Calculated values of mean nearest-neighbour distance and band gap are given below for 12 crystals that contain aluminium. All were obtained with r2SCAN+D3(BJ)-ATM in the unnamed plane-wave code.

| crystal | structure | mean nearest-neighbour distance (Å) | band gap (eV) |
|---|---|---|---|
| GaAlAs2 | P3m1 | 2.44 | 1.345 |
| AlInAs2 | P3m1 | 2.51 | 0.922 |
| NaAlO2 | P4_12_12 | 1.88 | 4.486 |
| AlBAs2 | P3m1 | 2.21 | 0.346 |
| AlP | zinc blende | 2.36 | 1.909 |
| AlAgS2 | P6_3/mmc | 2.36 | 2.077 |
| AlAgSe2 | P6_3/mmc | 2.48 | 1.349 |
| LiAlO2 | P4_12_12 | 1.80 | 5.555 |
| AlAgO2 | P6_3/mmc | 1.96 | 1.924 |
| AlN | rock salt | 2.01 | 5.599 |
| ScAlO3 | R-3c | 1.91 | 4.521 |
| KAlO2 | P4_12_12 | 1.99 | 4.655 |

Values of the band gap range from 0.346 eV for AlBAs2 to 5.599 eV for AlN. The band gap and the mean nearest-neighbour distance tend to move in opposite directions, a larger band gap usually being accompanied by a smaller mean nearest-neighbour distance. An exception is seen for AlN and NaAlO2: AlN has the larger band gap of the two (5.599 eV against 4.486 eV), yet its mean nearest-neighbour distance is larger (2.01 Å against 1.88 Å). Likewise, the tendency is not followed by AlAgSe2 and AlBAs2. A larger band gap is found for AlAgSe2 than for AlBAs2 (1.349 eV and 0.346 eV, respectively), while the mean nearest-neighbour distance of AlAgSe2, at 2.48 Å, is larger than that of AlBAs2, at 2.21 Å.